### Calculated change in volume per atom and distance to the site's neighbours for point defects in crystals that contain selenium

This table holds calculated change in volume per atom and distance to the site's neighbours for 8 point defects in crystals that contain selenium. The method was MACE-MPA-0, and the program MACE 0.3.16.

| crystal | crystal structure | defect | change in volume (%) | mean distance to neighbours (Å) |
|---|---|---|---|---|
| Sb4Te3Se3 | P-1 | Br-doped, cell of 30 atoms | 2.91 | 3.1373 |
| Li2ZnSeO | P4/mmm | Mg-doped, cell of 40 atoms | 1.99 | 2.0035 |
| ZnSe | wurtzite | Sb-doped, +2% biaxial strain in the (0001) plane, cell of 36 atoms | 0.73 | 2.5732 |
| ScCuSe2 | I-42d | 12.5% Cd | 0.31 | 2.6640 |
| MgZnSeS | Pmm2 | Cu-doped, cell of 32 atoms | 0.19 | 2.4143 |
| ZnHgSe2 | R3m | 14.3% Ga, −1% biaxial strain in the (0001) plane | -0.56 | 2.4586 |
| PbSe | rock salt | 25% Bi | -1.02 | 3.1041 |
| Pb2SeS | C2/m | 6.25% Al | -1.65 | 2.6393 |

Of all entries, Br-doped Sb4Te3Se3 has the largest change in volume per atom (2.91 %) and Pb2SeS with 6.25% Al the smallest (-1.65 %). The values of the distance to the site's neighbours and of the change in volume per atom appear unrelated in this table.